### Crystals of four elements and their mean nearest-neighbour distance and density

Below you'll find the mean nearest-neighbour distance and density of 9 crystals of four elements. Everything was calculated in GPAW at the r2SCAN level. The mean atomic mass is fixed by the formula alone and isn't an output of the calculations.

| crystal | structure | mean atomic mass (u) | mean nearest-neighbour distance (Å) | density (g/cm³) |
|---|---|---|---|---|
| Ti3Nb3Al2C4 | P-3m1 | 43.69 | 2.27 | 5.547 |
| Mg2ZrPbO6 | Fm-3m | 44.30 | 2.21 | 5.304 |
| Mn2AlCo4Ge | P4/mmm | 55.65 | 2.46 | 8.040 |
| Rb2LaAgCl6 | Fm-3m | 63.04 | 2.93 | 3.232 |
| Al2Ga3InAs6 | Cm | 68.96 | 2.47 | 4.818 |
| ZnCd3Se3S | Amm2 | 83.95 | 2.53 | 5.314 |
| Ba2ZnWSe6 | Fm-3m | 99.77 | 2.73 | 6.295 |
| Cu6BiSbTe8 | Amm2 | 108.30 | 2.60 | 6.374 |
| Cs4SnPb3Br12 | Im-3m | 111.54 | 3.19 | 4.492 |

- Roughly speaking, crystals with a larger mean nearest-neighbour distance tend to have a higher mean atomic mass too.
- Rb2LaAgCl6 and ZnCd3Se3S don't follow the trend. The mean nearest-neighbour distance of Rb2LaAgCl6 is 2.93 Å, that of ZnCd3Se3S 2.53 Å, yet Rb2LaAgCl6 has the lower mean atomic mass: 63.04 u against 83.95 u.
- Cs4SnPb3Br12 has the largest mean nearest-neighbour distance here, 3.19 Å. At the other end is Mg2ZrPbO6, with 2.21 Å.